Calculations with PET-OMat-S in UPET gave the elastic constant C13, elastic constant C11 and minimum optical phonon frequency for 14 crystals of space group P-3m1, which are tabulated below.

```
crystal      C13 (GPa)  C11 (GPa)  min. optical phonon at Γ (cm⁻¹)
Ti3Fe6Sn2C       107.8        239                             −293
Zn2SnTe2Se        36.2         76                              −66
ZnPb2TeSe2        35.7         46                              −39
LuScMn2O6        126.2        240                              −38
Fe5CoSe6          76.1        118                               35
In3Ag2            42.8         59                               48
Y3Si2I            26.2         82                               56
LuMn2Sb2          10.3         86                               60
NiPd             124.6        254                               64
ZrHfNbN3         200.4        410                               71
TiAl2Ni3          95.1        263                               97
Mn3Al2Co6Sb      104.7        345                              102
CoPdSn2           78.1        144                              135
ZrAlN2            63.8        451                              146
```

Of the crystals listed, ZrAlN2 had the highest elastic constant C11 (451 GPa) and ZnPb2TeSe2 the lowest (46 GPa). Across the table, the elastic constant C11 and the elastic constant C13 mostly increased together. One deviation concerned ZrAlN2 and Ti3Fe6Sn2C. Although ZrAlN2 had the higher elastic constant C11, with 451 GPa against 239 GPa, its elastic constant C13 (63.8 GPa) was lower than that of Ti3Fe6Sn2C (107.8 GPa). For the 3 crystals that contain aluminium, the mean elastic constant C11 came to 353 GPa. For the remaining crystals it came to 159 GPa. Where a negative frequency appeared in the table, it represented an imaginary mode, and the corresponding structure was therefore taken as not stable in this form. These results did not indicate whether all listed crystals are accessible in practice, and some of them have been described only on paper.